The table below lists the Poisson's ratio, Young's modulus, elastic constant C11 and lattice parameter a of 13 crystals with the cubic perovskite structure, all of which were calculated with r2SCAN+rVV10 in VASP.

| crystal | Poisson's ratio | Young's modulus (GPa) | C11 (GPa) | a (Å) |
|---|---|---|---|---|
| KCdCl3 | 0.323 | 40.98 | 72.3 | 5.16 |
| RbCdCl3 | 0.310 | 43.95 | 71.9 | 5.18 |
| CsCdCl3 | 0.295 | 47.72 | 70.7 | 5.22 |
| KCdF3 | 0.344 | 65.79 | 140.1 | 4.38 |
| KCoF3 | 0.385 | 67.14 | 116.2 | 4.02 |
| KTaSe3 | 0.288 | 95.29 | 148.6 | 5.07 |
| KNiF3 | 0.287 | 118.45 | 176.7 | 3.99 |
| KTaS3 | 0.272 | 125.82 | 187.3 | 4.83 |
| KMgF3 | 0.230 | 135.53 | 161.7 | 3.95 |
| BaZrO3 | 0.246 | 258.42 | 331.0 | 4.20 |
| KNbO3 | 0.237 | 315.70 | 435.8 | 3.99 |
| RbNbO3 | 0.228 | 320.12 | 410.3 | 4.03 |
| KTaO3 | 0.237 | 338.08 | 473.3 | 3.99 |

Of all the crystals listed, KTaO3 shows the highest elastic constant C11 (473.3 GPa) and CsCdCl3 the lowest (70.7 GPa). The elastic constant C11 and the Young's modulus broadly rise together: crystals whose elastic constant C11 is higher usually also have a higher Young's modulus. An exception to the trend appears when KCdCl3 is compared with CsCdCl3. The elastic constant C11 of KCdCl3, 72.3 GPa, is higher than that of CsCdCl3, 70.7 GPa, and still its Young's modulus is lower, 40.98 GPa against 47.72 GPa. The mean elastic constant C11 amounts to 412.6 GPa among the 4 crystals that contain oxygen and to 127.3 GPa among the remaining ones. In KCdCl3 72.3 GPa, RbCdCl3 71.9 GPa, CsCdCl3 70.7 GPa, where only one element changes from one member of its group to the next, the elastic constant C11 becomes smaller step by step.